The following table holds calculated outward shift of the neighbours, defect formation energy and maximum shift of a host atom for 12 magnesium vacancies. The calculations used MACE-MPA-0+D3(BJ) and were run in MACE.

| crystal | crystal structure | defect | mean outward shift of neighbours (Å) | defect formation energy (eV) | max. shift of a host atom (Å) |
|---|---|---|---|---|---|
| MgZn2Se3 | P3m1 | Mg vacancy, cell of 23 atoms | -0.21 | 4.1 | 0.2 |
| MgCdTe2 | P3m1 | Mg vacancy, cell of 35 atoms | -0.20 | 2.4 | 0.3 |
| MgBr2 | CdI2 type | Mg vacancy, −0.5% biaxial strain in the (0001) plane, cell of 26 atoms | 0.06 | 0.2 | 0.1 |
| Mg2SiO4 | spinel | Mg vacancy, cell of 55 atoms | 0.09 | 6.8 | 0.2 |
| Mg2Al3GaO8 | Cm | Mg vacancy (site 2 of 2), cell of 27 atoms | 0.10 | 7.9 | 0.1 |
| Mg3ZnO4 | Pm-3m | Mg vacancy, cell of 31 atoms | 0.10 | 6.6 | 0.1 |
| Mg2SnO4 | spinel | Mg vacancy, cell of 27 atoms | 0.12 | 9.0 | 0.1 |
| MgZn2O3 | R3 | Mg vacancy (site 1 of 2), cell of 23 atoms | 0.18 | 7.7 | 0.2 |
| Mg5ZnO6 | P31m | Mg vacancy (site 2 of 2), cell of 35 atoms | 0.21 | 7.3 | 0.4 |
| Mg4ZnCdO6 | Cm | Mg vacancy (site 1 of 4), cell of 35 atoms | 0.22 | 7.1 | 0.5 |
| MgCdF4 | P4/mmm | Mg vacancy, cell of 23 atoms | 0.23 | 11.0 | 0.2 |
| MgZnO2 | P3m1 | Mg vacancy (site 3 of 4), cell of 47 atoms | 0.28 | 7.3 | 0.6 |

In most cases, where the outward shift of the neighbours is larger, the defect formation energy is higher too. The Mg vacancy in Mg4ZnCdO6 and the Mg vacancy in Mg2Al3GaO8 depart from this pattern. The outward shift of the neighbours is larger for the Mg vacancy in Mg4ZnCdO6 (0.22 Å) than for the Mg vacancy in Mg2Al3GaO8 (0.10 Å), yet the defect formation energy of the Mg vacancy in Mg4ZnCdO6, at 7.1 eV, is lower than the 7.9 eV found for the Mg vacancy in Mg2Al3GaO8.

Likewise, the Mg vacancy in MgZnO2 has the larger outward shift of the neighbours when compared with the Mg vacancy in Mg2SnO4 (0.28 Å against 0.12 Å), but the defect formation energy of the Mg vacancy in MgZnO2, 7.3 eV, is lower than that of the Mg vacancy in Mg2SnO4, 9.0 eV. The mean defect formation energy is 7.5 eV for the 8 crystals that contain oxygen and 4.4 eV for the others. The defect formation energy ranges from 0.2 eV for the Mg vacancy in MgBr2 to 11.0 eV for the Mg vacancy in MgCdF4.

The defects are neutral, and their energies refer to atoms exchanged with the pure elements.